**Crystals of three elements: calculated band gaps**

The table lists the band gaps of 10 crystals of three elements, calculated with PBE in ABINIT. The mean atomic mass is derived from the composition and does not depend on the calculations.

```
crystal            mean atomic mass (u)  band gap (eV)
CsAuI3 (I4/mmm)                  142.12          0.712
TaSiGe2 (P-4m2)                   88.57          0.000
Zr3InN4 (Pm-3m)                   55.57          0.000
Na2Hf2O5 (P4/mmm)                 53.66          1.948
Ga8AsP7 (F-43m)                   53.10          1.330
Zr3HfO8 (R-3m)                    48.35          3.358
Ga2PN (P3m1)                      46.11          0.000
Al2SbP3 (P3m1)                    44.77          0.000
Ti4Si3Ge (Fmmm)                   43.54          0.000
Si3Ge2C5 (P3m1)                   28.96          1.858
```

A plot of the band gap against the mean atomic mass would show no clear trend for this set. Compared with measurement, PBE usually gives band gaps that are too small.